## Work function, surface energy and maximum atomic spin moment for a set of films with (010) faces

The table below lists the work function, surface energy and maximum atomic spin moment of 8 films with (010) faces, as calculated with PBEsol in VASP.

| crystal | crystal structure | film | work function (eV) | surface energy (J/m²) | max. spin moment of an atom (μB) |
|---|---|---|---|---|---|
| FeSb2(010) | Pnnm | 16.1 Å | 4.7 | 1.2 | 1.710 |
| FeNi3B4(010) | Amm2 | 7.1 Å | 5.0 | 2.8 | 1.693 |
| TaCrN2(010) | Cm | 6.2 Å | 3.7 | 1.5 | 2.008 |
| NbMnP(010) | Pnma | 7.1 Å | 4.4 | 2.9 | 2.757 |
| CoCu3Ag(010) | Imm2 | 5.4 Å | 4.6 | 1.8 | 1.842 |
| Co2CuAg(010) | Cm | 6.5 Å | 4.5 | 1.8 | 1.824 |
| Fe3NiSi2(010) | Amm2 | 3.9 Å | 4.7 | 1.8 | 2.092 |
| Ni3Pd(010) | P2_1/m | 3.6 Å | 5.1 | 2.3 | 0.806 |

NbMnP(010) is found to have the largest maximum atomic spin moment in the table (2.757 μB), while Ni3Pd(010) has the smallest (0.806 μB). Crystals with a larger maximum atomic spin moment mostly have a smaller work function. Fe3NiSi2(010) and Co2CuAg(010) run against this tendency. Although Fe3NiSi2(010) has the larger maximum atomic spin moment (2.092 μB, compared with 1.824 μB for Co2CuAg(010)), its work function of 4.7 eV is larger than the 4.5 eV of Co2CuAg(010). The mean maximum atomic spin moment is 1.530 μB among the 3 crystals that contain nickel and 2.028 μB among those that do not.